# Table of minimum optical phonon frequency, Poisson's ratio, shear modulus and bulk modulus: crystals of four elements

The table lists 18 crystals of four elements with their minimum optical phonon frequency, Poisson's ratio, shear modulus and bulk modulus, all calculated with PET-MAD-S 1.6+D3(BJ) in UPET.

| crystal | min. optical phonon at Γ (cm⁻¹) | Poisson's ratio | shear modulus (GPa) | bulk modulus (GPa) |
|---|---|---|---|---|
| Cd2Hg2SeS3 (Pmm2) | 18.2 | 0.3983 | 12.5 | 57.22 |
| Sc2In2Sb3F3 (C2) | 39.0 | 0.3884 | 9.8 | 40.66 |
| ScAg2BiS4 (P2/m) | 35.4 | 0.3756 | 19.8 | 73.05 |
| CdHgSeS (P3m1) | 29.6 | 0.3756 | 14.6 | 53.65 |
| CdAg2SiTe4 (I-42m) | 30.9 | 0.3649 | 14.0 | 47.24 |
| Al2Ag2TeSe3 (C2) | 26.4 | 0.3617 | 16.3 | 53.99 |
| MgBeHgS3 (P3m1) | 16.2 | 0.3545 | 21.1 | 65.32 |
| Zn2Cd2SeS3 (R3m) | 32.6 | 0.3523 | 21.1 | 64.35 |
| Mg5Hg2Te6Se (Imm2) | 18.3 | 0.3461 | 13.6 | 39.58 |
| In3SbAsP (Imm2) | 46.0 | 0.3044 | 25.0 | 55.64 |
| Sc3Ga3WO12 (R3) | 103.3 | 0.3023 | 74.8 | 164.33 |
| AlGaIn4As6 (Cm) | 43.9 | 0.2889 | 29.8 | 60.56 |
| GeSnSe2S2 (C2/m) | 81.1 | 0.2754 | 20.3 | 38.37 |
| Mg2GeSnN4 (Pc) | 133.9 | 0.2701 | 77.1 | 141.96 |
| Cd2SbPS6 (Cm) | 39.1 | 0.2671 | 16.9 | 30.65 |
| TiMo3Se2S6 (Cm) | 122.4 | 0.2377 | 26.9 | 42.34 |
| ZnAl2P2I2 (Fmm2) | 66.6 | 0.2297 | 16.1 | 24.49 |
| ScAl2InN4 (R-3m) | 127.2 | 0.2219 | 158.2 | 231.70 |

Crystals with a higher minimum optical phonon frequency mostly have a lower Poisson's ratio, though not in every case. Compare Sc2In2Sb3F3 and Mg5Hg2Te6Se: the minimum optical phonon frequency is 39.0 cm⁻¹ for Sc2In2Sb3F3 and 18.3 cm⁻¹ for Mg5Hg2Te6Se, while the Poisson's ratio is 0.3884 and 0.3461. So here the higher minimum optical phonon frequency goes with the higher Poisson's ratio. The tendency also breaks for Sc3Ga3WO12 and Cd2SbPS6. The minimum optical phonon frequency is higher for Sc3Ga3WO12 (103.3 cm⁻¹) than for Cd2SbPS6 (39.1 cm⁻¹), yet the Poisson's ratio is higher for Sc3Ga3WO12 (0.3023) than for Cd2SbPS6 (0.2671).